**The mean nearest-neighbour distances of crystals that contain molybdenum**

I ran PBE calculations in GPAW 26.7.0 for 11 crystals that contain molybdenum, and the table collects the resulting mean nearest-neighbour distances. I include the mean atomic mass for reference. It depends only on the formula.

```
crystal     structure  mean nearest-neighbour distance (Å)  mean atomic mass (u)
TaNb2Co8Mo       P3m1                                 2.48                    78
NbVMo2O10        P4mm                                 1.75                    35
Zr2TiMoSi8         P2                                 2.57                    46
CoNiMo2Si8       P2/m                                 2.34                    45
MnMoGe2          P2_1                                 2.49                    74
Fe3Mo3Sn2       P-6m2                                 2.62                    87
ZrMoN2           R-3m                                 2.22                    54
HfMoO5           I4mm                                 1.86                    51
Mo2S3          P2_1/m                                 2.39                    58
Ba2MnMoO6       Fm-3m                                 2.16                    52
MoB2           P6/mmm                                 1.97                    39
```

I see a general tendency for the mean nearest-neighbour distance to be larger when the mean atomic mass is higher. It is a tendency, not a law. The rule does not hold for ZrMoN2 compared with Zr2TiMoSi8. Its mean atomic mass is higher (54 u versus 46 u), but its mean nearest-neighbour distance is smaller (2.22 Å versus 2.57 Å). The largest mean nearest-neighbour distance in the table belongs to Fe3Mo3Sn2, at 2.62 Å, and the smallest to NbVMo2O10, at 1.75 Å.